The volume per atom and density of crystals of space group P6/mmm

For 12 crystals of space group P6/mmm, the table gives the volume per atom and density. These are calculated values, obtained with PBE in VASP. The column with the mean atomic mass needs no calculation, since it follows from the formula.

```
crystal,volume per atom (Å³),density (g/cm³),mean atomic mass (u)
B2C,7.2,2.58,11.2
CoSbH4,9.7,5.30,30.8
SrTi2O4,17.9,3.28,35.3
NiSi2,20.6,3.08,38.3
Li2Zn3S,17.8,3.77,40.3
ZrTi2Si2,29.1,2.78,48.6
Hf2B3,16.6,7.81,77.9
Na2Sr2Te3,39.0,3.67,86.3
Rb2Ag3,51.9,3.17,98.9
Ge3Sn4,24.6,6.67,99.0
Hf4Te,33.8,8.28,168.3
Hf2W,19.3,15.53,180.3
```

There is a tendency for the density and the mean atomic mass to rise together, so a higher density usually comes with a higher mean atomic mass. Compare CoSbH4 and ZrTi2Si2. The density is higher for CoSbH4 (5.30 g/cm³ against 2.78 g/cm³), but the mean atomic mass of CoSbH4 is lower (30.8 u against 48.6 u), contrary to the trend. Density is mean atomic mass over volume per atom, so heavier atoms can still give a lower density if they are spread out enough. That is the case for ZrTi2Si2, with 29.1 Å³ per atom against 9.7 Å³ for CoSbH4. Taking only the 3 crystals that contain hafnium, the mean density is 10.54 g/cm³. The remaining crystals average 3.81 g/cm³.